**Calculated density of states near the Fermi level and work function for films with (111) faces**

In this example, PySCF 2.15.1 and LDA were used to calculate the density of states near the Fermi level and work function for 6 films with (111) faces, and the results are collected in the table below. For the geometry, the structures were taken as relaxed earlier with PBEsol.

| crystal | crystal structure | film | DOS within 0.2 eV of the Fermi level (states/eV per atom) | work function (eV) |
|---|---|---|---|---|
| Li3As(111) | Cu3Au type | 9.1 Å | 0.39 | 4.0 |
| Ta(111) | – | 13 Å, Ta at the surface | 1.23 | 4.3 |
| Fe3Ge(111) | Cu3Au type | 8.3 Å | 0.71 | 5.0 |
| Ta6Au(111) | – | 13 Å, Au at the surface | 1.15 | 5.0 |
| Ni(111) | fcc | 4.0 Å | 1.93 | 5.3 |
| Pt(111) | fcc | 13.6 Å | 1.87 | 6.1 |

Among these crystals, Ni(111) has the highest density of states near the Fermi level (1.93 states/eV per atom). The lowest value, 0.39 states/eV per atom, is found for Li3As(111). As a general pattern, the density of states near the Fermi level tends to be higher where the work function is larger. Some crystals may not follow it. Not every pair follows it. Compare Fe3Ge(111) and Ta(111): the work function of Fe3Ge(111) is 5.0 eV, that of Ta(111) is 4.3 eV, but for the density of states near the Fermi level we find 0.71 states/eV per atom for Fe3Ge(111) and 1.23 states/eV per atom for Ta(111), so the density of states near the Fermi level of Fe3Ge(111) is lower.